Listed below are 17 crystals of three elements together with their longitudinal speed of sound, Young's modulus and linear thermal expansion coefficient at 300 K, as calculated with PBEsol using VASP 6.6.1.

\begin{tabular}{lrrrr}
\hline
crystal & structure & longitudinal speed of sound (km/s) & Young's modulus (GPa) & linear thermal expansion at 300 K (×10⁻⁶/K) \\
\hline
ZrTi3N4 & Pm-3m & 9.40 & 453.5 & 6.9 \\
Sc2GaN3 & I4/mmm & 8.79 & 352.8 & 12.9 \\
LiTiO2 & I4\_1/amd & 9.31 & 328.5 & 11.4 \\
Ta2AsP & Pc & 5.50 & 294.5 & 5.5 \\
ScAl3Ir4 & Im-3m & 5.38 & 294.5 & 7.8 \\
B3SbAs2 & I-4m2 & 6.96 & 253.6 & 4.3 \\
Lu3TlC & Pm-3m & 4.11 & 184.5 & 8.5 \\
Ca2CuO3 & Immm & 7.04 & 173.2 & 12.9 \\
LiNbO3 & R3c & 6.64 & 169.1 & 12.0 \\
YVO4 & I4\_1/amd & 6.93 & 135.5 & 3.8 \\
Y4Sb3P & Pm-3m & 4.66 & 104.4 & 12.1 \\
CaCd2P2 & P-3m1 & 4.78 & 95.0 & 14.2 \\
LaSn2Pb & P4/mmm & 3.35 & 75.4 & 17.1 \\
La4Bi3Sb & Pm-3m & 3.44 & 72.5 & 10.7 \\
BaNaP & P-62m & 4.22 & 59.0 & 18.3 \\
MgCdS2 & R3m & 4.86 & 48.2 & 4.3 \\
Cu3AgI4 & P-43m & 3.22 & 35.0 & 12.6 \\
\hline
\end{tabular}

A crystal with a higher Young's modulus usually also has a higher longitudinal speed of sound, with some exceptions. Lu3TlC and MgCdS2 run against this tendency. Lu3TlC has the higher Young's modulus of the two (184.5 GPa and 48.2 GPa), while its longitudinal speed of sound is lower (4.11 km/s and 4.86 km/s).